The following table gives calculated values for the effective hole mass and effective electron mass of 16 crystals that contain cadmium. The calculations were carried out in VASP with PBE. Before these calculations were made, the structures were relaxed with PBEsol. Unlike the other columns, the mean atomic mass does not come from the calculations but from the formula of each crystal. A word of caution is in order. Calculations like these do not reveal whether all of these crystals can be made, and some are known only on paper.

| crystal | structure | mean atomic mass (u) | hole mass (mₑ) | electron mass (mₑ) |
|---|---|---|---|---|
| Zn2CdHgTe4 | P3m1 | 119 | 0.116 | 0.044 |
| Zn3Cd3TeSe3S2 | Cm | 80 | 0.266 | 0.096 |
| MgZnCdTe3 | P6_3mc | 97 | 0.277 | 0.105 |
| Cd8SeS7 | P3m1 | 75 | 0.401 | 0.117 |
| Zn3Cd3SeS5 | Cm | 64 | 0.352 | 0.140 |
| MgZnCdO3 | P3m1 | 42 | 0.498 | 0.156 |
| ZnCdSn2O6 | R3 | 51 | 2.464 | 0.185 |
| ZnCdGeO4 | Imma | 45 | 1.114 | 0.203 |
| Mg2ZnCdO4 | P3m1 | 36 | 1.099 | 0.240 |
| Cs2CdPbBr6 | Fm-3m | 106 | 0.529 | 0.266 |
| Sc2Cd3O6 | R3m | 48 | 0.805 | 0.275 |
| MgAl4CdO8 | F-43m | 27 | 1.078 | 0.344 |
| CdF2 | P3_121 | 50 | 1.765 | 0.355 |
| MgTiCdSnO6 | R3 | 40 | 1.408 | 0.474 |
| CdCO3 | R-3c | 34 | 1.681 | 0.592 |
| ZnCdC2O6 | R32 | 30 | 2.086 | 0.711 |

Of the crystals in the table, ZnCdC2O6 has the largest effective electron mass, 0.711 mₑ, and Zn2CdHgTe4 has the smallest, 0.044 mₑ. There is a general tendency for the effective electron mass to be larger where the effective hole mass is larger.

Not every crystal fits this picture. For ZnCdSn2O6 the effective hole mass is 2.464 mₑ, which is larger than the 1.078 mₑ of MgAl4CdO8, but for MgAl4CdO8 the effective electron mass is 0.344 mₑ, and that of ZnCdSn2O6, 0.185 mₑ, is smaller. Of the crystals in the table, 3 contain tellurium. Their mean effective electron mass is 0.082 mₑ, whereas the remaining crystals have a mean of 0.312 mₑ.